For 13 films that contain aluminium, the ionisation energy, electron affinity and minimum direct gap were calculated with HSE03 using VASP and are given below. All calculations start from structures relaxed with PBE.

```
crystal            crystal structure                    film  ionisation energy (eV)  electron affinity (eV)  minimum direct gap (eV)
GaAlN2(10-10)                   R-3m                   5.1 Å                   4.154                     3.9                      0.3
AlGa2SbP2(11-20)                P3m1                   6.1 Å                   5.415                     4.7                      0.7
AlInSbAs(11-20)                  R3m                   6.6 Å                   5.249                     4.5                      0.9
Sc2Al3GaN6(100)                 C2/m                  13.6 Å                   4.246                     2.7                      1.5
Al2In2P3N(11-20)                   –   8 Å, N at the surface                   5.461                     4.1                      1.5
Al2AsP(11-20)                    R3m                   7.9 Å                   5.898                     4.1                      2.0
Al2In2AsP3(11-20)                  –  8 Å, As at the surface                   5.709                     3.8                      2.2
AlAs(10-10)                 wurtzite                   7.0 Å                   5.727                     3.6                      2.2
Al2In3As4P(010)                   Cm                   4.2 Å                   5.696                     3.4                      2.4
AlAgSeS(010)                      Cc                  12.5 Å                   6.336                     3.9                      2.6
Al5As4P(11-20)                   R3m                   4.0 Å                   6.085                     3.6                      2.7
AlBN2(11-20)                     R3m                   7.2 Å                   5.509                     2.7                      2.9
AlN(11-20)                  wurtzite                   9.4 Å                   6.522                     2.6                      3.9
```

Of the crystals listed, AlGa2SbP2(11-20) has the largest electron affinity (4.7 eV) and AlN(11-20) the smallest (2.6 eV). In general, the minimum direct gap is smaller where the electron affinity is larger. AlAgSeS(010) does not follow this tendency: its electron affinity is larger than that of Sc2Al3GaN6(100) (3.9 eV compared with 2.7 eV), yet its minimum direct gap is larger (2.6 eV compared with 1.5 eV). The mean electron affinity is 3.2 eV for the 5 crystals that contain nitrogen and 4.0 eV for all others.